# The density, elastic constant C33 and elastic constant C12 of crystals of space group P-6m2

The table below lists the density, elastic constant C33 and elastic constant C12 of 14 crystals of space group P-6m2. All values were calculated with PBE+D3(BJ) in the unnamed code.

```
crystal	density (g/cm³)	C33 (GPa)	C12 (GPa)
ReMo3S8	5.888	66	35.07
WMo3S8	5.811	63	54.58
NbReS4	6.334	78	63.24
GaInS2	4.321	38	26.13
Al2SeS	2.981	37	26.97
YNbSe4	5.770	42	68.60
ZrWTe2S2	7.260	56	49.25
WMoSe2S2	7.503	66	45.41
B4PN3	2.274	27	209.02
ZrMoS4	4.513	56	70.37
WMoSe4	8.331	66	39.00
WTeS	9.253	70	51.48
MoSeS	6.206	64	47.22
LuNbSe4	6.934	45	69.54
```

As a general tendency, the density and the elastic constant C33 rise together: crystals whose density is higher usually have a higher elastic constant C33. This does not hold for ZrWTe2S2 and ReMo3S8. Although ZrWTe2S2 has the higher density of the two (7.260 g/cm³ against 5.888 g/cm³), its elastic constant C33 is lower, at 56 GPa against 66 GPa.